For 9 films with (010) faces that contain arsenic, the mean nearest-neighbour distance and surface energy were obtained from SevenNet-l3i5 calculations in SevenNet and are collected in the following table.

| crystal | crystal structure | film | mean nearest-neighbour distance (Å) | surface energy (J/m²) |
|---|---|---|---|---|
| Al2B2SbAs3(010) | Cm | 5.6 Å | 2.149 | 0.486 |
| CuAsS(010) | Pnma | 7.7 Å | 2.252 | 0.294 |
| CoAs2(010) | P2_1/c | 5.8 Å | 2.313 | 1.057 |
| Ga3InAs2P2(010) | Cm | 6.0 Å | 2.410 | 0.625 |
| Al2Ga3As5(010) | Cm | 4.0 Å | 2.424 | 0.502 |
| Ga4SbAs3(010) | Cm | 4.1 Å | 2.430 | 0.390 |
| Ga2InAs3(010) | Imm2 | 6.2 Å | 2.496 | 0.539 |
| Ga3SbAs2(010) | Imm2 | 6.3 Å | 2.514 | 0.586 |
| Sr3As4(010) | Fdd2 | 4.4 Å | 2.770 | 0.448 |

The mean nearest-neighbour distance does not vary in any systematic way with the surface energy for these crystals. The largest mean nearest-neighbour distance in the table is found for Sr3As4(010) (2.770 Å), and the smallest for Al2B2SbAs3(010) (2.149 Å).